The table lists distance to the site's neighbours and maximum gap near the Fermi level for 12 point defects in crystals that contain sulfur. All values were obtained from PBEsol calculations in the unnamed code.

```
crystal,crystal structure,defect,mean distance to neighbours (Å),max. gap near the Fermi level (eV)
GeS2,Fdd2,"Se-doped, cell of 36 atoms",2.361,2.275
Li3NbS4,P-43m,16.7% Ga,2.636,1.809
WMoS4,–,"Cl-doped, sheet, cell of 36 atoms",2.475,1.667
MgZnCd2S4,Pm,12.5% Cl,2.639,1.519
ZnS,wurtzite,"Pd-doped, cell of 36 atoms",2.369,1.369
ZnCu2SiS4,Pmn2_1,"Se-doped, cell of 32 atoms",2.366,1.276
GaInS2,–,"11.1% Ge, sheet",2.515,1.202
CaHgSO,P6_3mc,"Y-doped, +1.6% biaxial strain in the (0001) plane, cell of 32 atoms",2.202,0.689
CuInS2,P-4m2,"Pb-doped, cell of 32 atoms",2.697,0.464
Zn2CdHgSe2S2,Pm,"In-doped, cell of 32 atoms",2.580,0.406
ZnHgS2,P6_3mc,"Se-doped, cell of 32 atoms",2.499,0.370
Cd4TeSe2S,Pm,"12.5% As, +2.25% biaxial strain in the (010) plane",2.575,0.247
```

In this set, maximum gap near the Fermi level and distance to the site's neighbours appear unrelated. With 2.275 eV, the maximum gap near the Fermi level of Se-doped GeS2 is the largest in the set. At the other end, Cd4TeSe2S with 12.5% As has 0.247 eV. Among the 3 crystals that contain mercury, the mean maximum gap near the Fermi level is 0.488 eV. For all others it is 1.314 eV.